### Computed band gap and Debye temperature of selected crystals that contain oxygen

Listed are 12 crystals that contain oxygen with their band gap and Debye temperature, as calculated by PBEsol in the unnamed code.

| crystal | structure | band gap (eV) | elastic Debye temperature (K) |
|---|---|---|---|
| SrPb3O4 | Pm-3m | 0.0 | 279 |
| NbO | Pm-3m | 0.0 | 671 |
| Y6O | P-31m | 0.0 | 279 |
| Li2FeO2 | Immm | 0.0 | 608 |
| Sr2TiNbO6 | P4/mmm | 0.0 | 622 |
| BaSrTiNbO6 | Pmmm | 0.0 | 589 |
| Ba2AlSbO6 | P4/mmm | 0.4 | 561 |
| ThSeO | P4/nmm | 0.6 | 328 |
| MgCr2O4 | I4_1/amd | 1.4 | 566 |
| Li2PtO2 | Immm | 1.6 | 373 |
| SrTi2PbO6 | Pmm2 | 2.1 | 472 |
| ScGaO3 | P6_3cm | 3.3 | 627 |

Nearly equal values of the Debye temperature are found for Sr2TiNbO6 and ScGaO3 (622 K, 627 K), but the band gap is clearly different (0.0 eV against 3.3 eV). Within this set, the band gap cannot be inferred from the Debye temperature, as no clear relation between them is seen. If the table is divided, the 3 crystals that contain niobium give a mean Debye temperature of 627 K, and the others give 455 K.